# Overview of elastic constant C12, volume per atom, elastic constant C44 and elastic constant C11 for crystals of three elements

You'll find 12 crystals of three elements listed below together with their elastic constant C12, volume per atom, elastic constant C44 and elastic constant C11, each calculated with PET-OMat-S using UPET.

```
crystal            C12 (GPa)  volume per atom (Å³)  C44 (GPa)  C11 (GPa)
TaMoN2 (P6_3/mmc)      218.2                10.497     258.59        628
FeCoNi2 (F-43m)        192.8                11.149     146.51        170
ZrHfN2 (I4_1/amd)      116.6                11.895     103.21        501
CrCd2O4 (I4/mmm)       149.8                12.092      58.83        202
FeNiPt (I4mm)          235.9                12.963     102.65        159
Al5NiRu (R3m)           72.9                14.686      31.73        162
VMoAs2 (P3m1)           75.9                15.823     153.39        221
TiTaAl2 (I4/mmm)       129.9                16.409     124.99        180
Mg6CuAu (P4/mmm)        44.4                19.059      37.19         55
Ag3SbTe4 (Pm-3m)        31.1                26.762       7.33        105
La2TeS2 (P-3m1)         49.4                30.548      28.95         81
In4AuSb5 (R3m)          31.8                35.040       5.72         60
```

The table suggests that the elastic constant C12 tends to be lower in crystals whose volume per atom is larger, at least as a rule. There are exceptions, such as FeNiPt compared with FeCoNi2. The volume per atom is larger for FeNiPt, at 12.963 Å³ rather than 11.149 Å³, and yet the elastic constant C12 is higher, at 235.9 GPa rather than 192.8 GPa. Of all the crystals here, In4AuSb5 has the largest volume per atom (35.040 Å³) and TaMoN2 the smallest (10.497 Å³).